**The change in volume per atom and maximum gap near the Fermi level of point defects in crystals that contain magnesium from calculation**

For 13 point defects in crystals that contain magnesium, the change in volume per atom and maximum gap near the Fermi level were computed at the PBEsol level with VASP. The values are given in the table.

```
crystal    crystal structure                                             defect  change in volume (%)  max. gap near the Fermi level (eV)
MgHgS2                   R3m  7.14% N, +1.5% biaxial strain in the (0001) plane                  −1.8                                0.68
MgCdS2O8                Amm2                                            6.25% N                  −1.7                                2.72
MgSiAs2                I-42d                          P-doped, cell of 32 atoms                  −0.8                                1.05
Mg2OsH6                Fm-3m                         Sc-doped, cell of 72 atoms                   0.1                                3.00
Mg3Zn2S5              I4/mmm                                           6.67% Ag                   0.7                                0.68
Mg3GaInO6                R3m                          N-doped, cell of 33 atoms                   0.9                                1.80
MgPb2SeS2              P-3m1     25% As, +3% biaxial strain in the (0001) plane                   1.0                                0.35
MgIn2S4             I4_1/amd                         Sb-doped, cell of 28 atoms                   2.4                                0.37
Mg2C            antifluorite                         Pb-doped, cell of 48 atoms                   2.7                                0.53
Li6MgCl8               Fm-3m                         Na-doped, cell of 30 atoms                   2.7                                5.92
Mg2SiO4               spinel                                             25% Ga                   3.0                                4.38
Mg2Zn3O5               I-4m2                                              10% F                   3.0                                0.88
MgO                rock salt                                            12.5% F                   6.4                                3.61
```

Within this set of crystals, the maximum gap near the Fermi level showed no clear dependence on the change in volume per atom. The mean maximum gap near the Fermi level was 0.96 eV among the 5 crystals that contain sulfur and 2.65 eV among the others. The largest maximum gap near the Fermi level in the table was found for Na-doped Li6MgCl8, at 5.92 eV, and the smallest for MgPb2SeS2 with 25% As, at 0.35 eV.